The table lists the calculated distance to the site's neighbours, substitution energy and maximum gap near the Fermi level of 6 point defects in crystals that contain tungsten. All values were obtained with r2SCAN in the unnamed code.

```
crystal  crystal structure                             defect  mean distance to neighbours (Å)  substitution energy (eV)  max. gap near the Fermi level (eV)
SrWO4               I4_1/a          K-doped, cell of 24 atoms                           2.7021                     5.935                                4.92
CaWO4               I4_1/a         Ba-doped, cell of 24 atoms                           2.6488                     0.656                                4.73
WMoTe4                   –  Cr-doped, sheet, cell of 36 atoms                           2.6446                     0.422                                0.88
Mg3WN4              Pmn2_1          V-doped, cell of 32 atoms                           1.8100                     1.520                                3.20
WO3                P-42_1m          F-doped, cell of 32 atoms                           1.9953                    -0.788                                1.22
MgWO4                 P2/c         Se-doped, cell of 24 atoms                           2.2906                     5.500                                2.20
```

- The maximum gaps near the Fermi level and substitution energies in the table are broadly correlated: crystals with a larger maximum gap near the Fermi level mostly show a higher substitution energy.
- Counter to this tendency, the substitution energy of Ba-doped CaWO4 (0.656 eV) is lower than that of Se-doped MgWO4 (5.500 eV), even though the maximum gap near the Fermi level of Ba-doped CaWO4 is larger (4.73 eV vs 2.20 eV).
- The substitution energy is highest for K-doped SrWO4 (5.935 eV) and lowest for F-doped WO3 (-0.788 eV).

All defects were treated as neutral. Their energies are given for exchange of atoms with the pure elements.